### Crystals that contain antimony compared by band gaps

This table covers 9 crystals that contain antimony. Its columns hold the band gaps, which we obtain from PBE calculations in FLEUR. All structures here are relaxed beforehand with PBEsol. Unlike the other columns, the mean atomic mass is not a calculated result but follows from the formula.

| crystal | structure | mean atomic mass (u) | band gap (eV) |
|---|---|---|---|
| Hg4Sb | R-3m | 184.82 | 0.000 |
| Si3Sb4 | P6_3/m | 81.61 | 0.000 |
| Al3GaSb4 | P-43m | 79.71 | 0.486 |
| B3Sb2P | P3m1 | 51.15 | 0.478 |
| Al4Sb3P | P-4m2 | 63.02 | 0.809 |
| PdPtBiSb | P3m1 | 158.06 | 0.000 |
| Al3InSbAs3 | Cm | 67.79 | 0.921 |
| Sb2TeS2 | I4/mmm | 87.05 | 0.000 |
| AlGaSbAs | R3m | 73.35 | 0.424 |

Where the mean atomic mass is higher, the band gap tends to be smaller. Al3InSbAs3 and B3Sb2P break the tendency. The mean atomic mass is higher for Al3InSbAs3 (67.79 u, against 51.15 u), while the band gap is larger for Al3InSbAs3 (0.921 eV, against 0.478 eV). The 4 crystals that contain aluminium have a mean band gap of 0.660 eV, while the others average 0.096 eV. Measured band gaps are usually larger than those that PBE gives. Whether all of these crystals can be made remains open, since calculations of this kind do not settle it. Some exist only on paper.